### Calculated lattice parameter a and density of crystals with the cubic perovskite structure

Calculations with PBE in VASP 6.6.1 gave the lattice parameter a and density of 17 crystals with the cubic perovskite structure, which the table reports. The mean atomic mass is taken from the formula, not calculated.

| crystal | mean atomic mass (u) | a (Å) | density (g/cm³) |
|---|---|---|---|
| RbVS3 | 47 | 4.716 | 3.67 |
| WSiB3 | 49 | 3.828 | 7.23 |
| ScTlS3 | 69 | 5.036 | 4.49 |
| CrGaPd3 | 88 | 4.586 | 7.59 |
| KEuCu3 | 76 | 5.578 | 3.65 |
| MnCrSe3 | 69 | 4.760 | 5.29 |
| SrGeO3 | 42 | 3.859 | 6.01 |
| RuWAs3 | 102 | 4.813 | 7.59 |
| CdCuI3 | 111 | 5.468 | 5.66 |
| MnIrB3 | 56 | 4.074 | 6.86 |
| BaMoO3 | 56 | 4.071 | 6.92 |
| MgPbBr3 | 94 | 5.276 | 5.33 |
| NaHgSe3 | 92 | 5.341 | 5.02 |
| CaNdAu3 | 155 | 5.229 | 9.00 |
| LaHfSb3 | 137 | 5.829 | 5.72 |
| GaInPb3 | 161 | 5.855 | 6.67 |
| TlCuI3 | 130 | 5.550 | 6.31 |

Of all entries, GaInPb3 has the largest lattice parameter a (5.855 Å) and WSiB3 the smallest lattice parameter a (3.828 Å). Ordering the crystals by mean atomic mass shows that the lattice parameter a is generally larger where the mean atomic mass is higher. Compared with KEuCu3, CaNdAu3 has a higher mean atomic mass (155 u against 76 u) but a lattice parameter a that is smaller (5.229 Å against 5.578 Å). This pair runs against the tendency. The mean lattice parameter a is 5.532 Å among the 3 crystals that contain copper and 4.805 Å among the others.